Band gaps for a set of crystals of space group Pmn2_1

We used GPAW with r2SCAN to calculate the band gaps of 7 crystals of space group Pmn2_1. The table shows the values. All structures were first relaxed with PBEsol. Unlike the other columns, the mean atomic mass comes from the formula, not from the calculations.

| crystal | band gap (eV) | mean atomic mass (u) |
|---|---|---|
| Co2SiGe | 0.000 | 54.65 |
| TaNbO5 | 2.541 | 50.55 |
| AgBiPCl | 0.744 | 95.82 |
| AlGaSe3 | 1.055 | 66.72 |
| GaInN2 | 0.830 | 53.14 |
| AlGaO3 | 3.211 | 28.94 |
| AlGaS3 | 1.988 | 38.58 |

The band gap is largest for AlGaO3 and smallest for Co2SiGe. The band gap tends to be smaller in crystals whose mean atomic mass is higher. TaNbO5 and AlGaS3 go against this tendency. The mean atomic mass of TaNbO5 is higher (50.55 u against 38.58 u), yet its band gap is larger (2.541 eV against 1.988 eV).